### Table of density of states near the Fermi level and work function for films with (11-20) faces

The table lists 15 films with (11-20) faces with their density of states near the Fermi level and work function. All values were calculated with r2SCAN in the unnamed plane-wave code. These calculations start from structures relaxed with PBE.

```
crystal              crystal structure                     film  DOS within 0.2 eV of the Fermi level (states/eV per atom)  work function (eV)
Mg2Sn2As3(11-20)                   R3m                   10.1 Å                                                       0.15               4.239
Ta3V2N5(11-20)                       –    7 Å, V at the surface                                                       0.17               4.005
SrAl2GaSi(11-20)                 P-3m1                    8.4 Å                                                       0.35               3.767
Zn2Cu5(11-20)                     R-3m                    3.9 Å                                                       0.35               4.113
Al3Ni2Pt2Ge3(11-20)                  –   8 Å, Ge at the surface                                                       0.36               4.794
HfTi3CN3(11-20)                    R3m                    4.6 Å                                                       0.39               3.334
Hf3NbC4(11-20)                    R-3m                    4.9 Å                                                       0.40               3.702
CuAuSnBi(11-20)                   P3m1                    8.9 Å                                                       0.44               4.459
Al2AsP(11-20)                     R-3m                    5.5 Å                                                       0.45               4.741
Cu5Ag2Pt7(11-20)                     –  10 Å, Ag at the surface                                                       0.53               4.602
Ti4Al2CN(11-20)                  P-3m1                    6.1 Å                                                       0.58               3.286
CuPt(11-20)                       R-3m                    6.8 Å                                                       0.61               4.599
RuBiO3(11-20)                      R3c                    8.7 Å                                                       0.65               4.697
In2SbP(11-20)                     R-3m                    6.0 Å                                                       0.66               4.223
Ti3NbAl2C2(11-20)                 P3m1                    4.6 Å                                                       0.68               3.751
```

The density of states near the Fermi level ranges from 0.15 states/eV per atom for Mg2Sn2As3(11-20) to 0.68 states/eV per atom for Ti3NbAl2C2(11-20). No clear link between the work function and the density of states near the Fermi level appears in these data. Hf3NbC4(11-20) and Ti3NbAl2C2(11-20) agree closely in work function, with 3.702 eV and 3.751 eV. They differ clearly in density of states near the Fermi level, with 0.40 states/eV per atom and 0.68 states/eV per atom.